## Densities of states near the Fermi level computed for crystals of space group Pmmm that contain silver

The table lists the densities of states near the Fermi level of 7 crystals of space group Pmmm that contain silver, as calculated with PBE in CP2K 2026.2. The mean atomic mass is not a calculated result but follows from the formula.

```
crystal,DOS within 0.2 eV of the Fermi level (states/eV per atom),mean atomic mass (u)
Al4NiCu2Ag,0.2,50.2
AgGeB4,0.3,37.3
AlCuAg,0.4,66.1
AlCuAgPt,0.4,98.4
InCuAgPt,0.4,120.3
NiCuAgPt,0.7,106.3
AgIrRu2,1.2,125.6
```

The density of states near the Fermi level ranges from 0.2 states/eV per atom for Al4NiCu2Ag to 1.2 states/eV per atom for AgIrRu2. Crystals with a higher mean atomic mass tend to have a higher density of states near the Fermi level as well. An exception is Al4NiCu2Ag: its mean atomic mass is higher than that of AgGeB4 (50.2 u against 37.3 u), yet its density of states near the Fermi level is lower (0.2 states/eV per atom against 0.3 states/eV per atom). Crystals that contain aluminium, 3 in number, have a mean density of states near the Fermi level of 0.3 states/eV per atom. For the others the mean is 0.7 states/eV per atom.